Data brief: mean nearest-neighbour distance and band gap of crystals that contain barium

The table lists the mean nearest-neighbour distance and band gap of 10 crystals that contain barium, calculated with PBE in VASP.

```
crystal,structure,mean nearest-neighbour distance (Å),band gap (eV)
Ba2LaRuO6,R-3,2.1760,0.32
Ba3ZrHf2O9,P4/mmm,2.2722,3.31
BaTi3O6,P4/mmm,2.0938,0.00
BaNi2GeSn,I4mm,2.6282,0.00
Ba2HfTiO6,Pmm2,2.1561,2.40
BaHf2PbO6,Pmm2,2.1995,3.46
BaSc2Si2O8,P-3c1,1.7773,4.55
BaPbCl2F2,R-3m,2.8430,3.57
BaPbI2F2,R-3m,3.0131,2.33
Ba3Cu3SiGe2,R32,2.7758,0.00
```

The data show no evident relation between the band gap and the mean nearest-neighbour distance.

With PBE, calculated band gaps are generally underestimated relative to measurement.